# Calculated maximum atomic spin moment, change in volume per atom and substitution energy for point defects in crystals that contain aluminium

The table lists 6 point defects in crystals that contain aluminium with their maximum atomic spin moment, change in volume per atom and substitution energy. I calculated all values with PBEsol in Quantum ESPRESSO.

| crystal | crystal structure | defect | max. spin moment of an atom (μB) | change in volume (%) | substitution energy (eV) |
|---|---|---|---|---|---|
| AlAgS2 | I-42d | Co-doped, cell of 32 atoms | 1.673 | -2.1 | 1.158 |
| MnAl2Ni3 | P4/mmm | Fe-doped, cell of 24 atoms | 3.342 | -0.2 | 0.629 |
| Al2GaInO6 | R3 | Pb-doped, cell of 40 atoms | 0.137 | 1.3 | 6.989 |
| ScAlGa2N4 | P-42m | Cd-doped, cell of 32 atoms | 0.114 | 2.5 | 5.189 |
| AlN | wurtzite | Cd-doped, cell of 36 atoms | 0.127 | 2.5 | 6.011 |
| AlB2N3 | I-4m2 | Cd-doped, cell of 30 atoms | 0.092 | 2.9 | 6.311 |

Crystals with a larger maximum atomic spin moment mostly have a smaller change in volume per atom, though not in every case. Compare Fe-doped MnAl2Ni3 with Co-doped AlAgS2: Fe-doped MnAl2Ni3 has the larger maximum atomic spin moment (3.342 μB versus 1.673 μB), but a change in volume per atom (-0.2 %) that is larger than that of Co-doped AlAgS2 (-2.1 %). Averaged over the 3 crystals that contain nitrogen, the maximum atomic spin moment is 0.111 μB, against 1.717 μB for the rest. The largest maximum atomic spin moment in the table belongs to Fe-doped MnAl2Ni3, at 3.342 μB, and the smallest to Cd-doped AlB2N3, at 0.092 μB. Defect energies are for neutral defects, with atoms exchanged with the pure elements.